For 16 point defects in crystals that contain oxygen, we calculated the defect formation energy and gap between filled and empty levels with PBE, using VASP. The results are collected in the table below.

<table>
<tr><th>crystal</th><th>crystal structure</th><th>defect</th><th>defect formation energy (eV)</th><th>gap between filled and empty levels (eV)</th></tr>
<tr><td>SiO2</td><td>Imma</td><td>O vacancy (site 1 of 3), cell of 35 atoms</td><td>5.218</td><td>5.20</td></tr>
<tr><td>Sc2AlInO6</td><td>R3</td><td>O interstitial, cell of 41 atoms</td><td>1.999</td><td>3.20</td></tr>
<tr><td>Mg5CdO6</td><td>C2/m</td><td>Cd-on-Mg antisite (site 2 of 3), cell of 36 atoms</td><td>3.907</td><td>2.50</td></tr>
<tr><td>SiGe3O8</td><td>Immm</td><td>O vacancy (site 2 of 3), cell of 35 atoms</td><td>4.286</td><td>2.21</td></tr>
<tr><td>K6Si2O7</td><td>P2_1/c</td><td>O vacancy (site 4 of 4), cell of 29 atoms</td><td>5.662</td><td>2.13</td></tr>
<tr><td>MgCdSn2O6</td><td>R3</td><td>Mg-on-Cd antisite, cell of 40 atoms</td><td>-3.108</td><td>1.70</td></tr>
<tr><td>Y4AsClO4</td><td>P2/m</td><td>O vacancy (site 2 of 2), cell of 29 atoms</td><td>6.279</td><td>0.60</td></tr>
<tr><td>ZrHfTi2O8</td><td>Pm</td><td>O vacancy (site 1 of 8), cell of 23 atoms</td><td>6.285</td><td>0.58</td></tr>
<tr><td>CrAuO2</td><td>R-3m</td><td>Cr-on-Au antisite, cell of 28 atoms</td><td>-0.717</td><td>0.12</td></tr>
<tr><td>Ba2AlSbO6</td><td>P4/mmm</td><td>O vacancy (next to 2 Sb), cell of 29 atoms</td><td>3.280</td><td>0.09</td></tr>
<tr><td>CsAgO</td><td>I4/mmm</td><td>H interstitial, cell of 37 atoms</td><td>0.774</td><td>0.00</td></tr>
<tr><td>BaZrO3</td><td>P4/mmm</td><td>O vacancy (site 1 of 2), +1.5% biaxial strain in the (001) plane, cell of 29 atoms</td><td>6.465</td><td>0.00</td></tr>
<tr><td>MgGeO3</td><td>C2/m</td><td>Mg vacancy, cell of 29 atoms</td><td>9.550</td><td>0.00</td></tr>
<tr><td>Li2MgMn3O8</td><td>R-3m</td><td>Mg-on-Mn antisite, cell of 56 atoms</td><td>1.000</td><td>0.00</td></tr>
<tr><td>LiTa2AgO6</td><td>R3</td><td>Ta vacancy (site 2 of 2), cell of 39 atoms</td><td>13.021</td><td>0.00</td></tr>
<tr><td>In6PtGe2O9</td><td>Fm-3m</td><td>O vacancy (14-fold site), cell of 35 atoms</td><td>3.811</td><td>0.00</td></tr>
</table>

A mean gap between filled and empty levels of 3.18 eV is found for the 3 crystals that contain silicon, compared with 0.68 eV for the rest. The data give no clear sign that the defect formation energy depends on the gap between filled and empty levels.

All defects considered here are neutral. Their energies refer to atoms exchanged with the pure elements.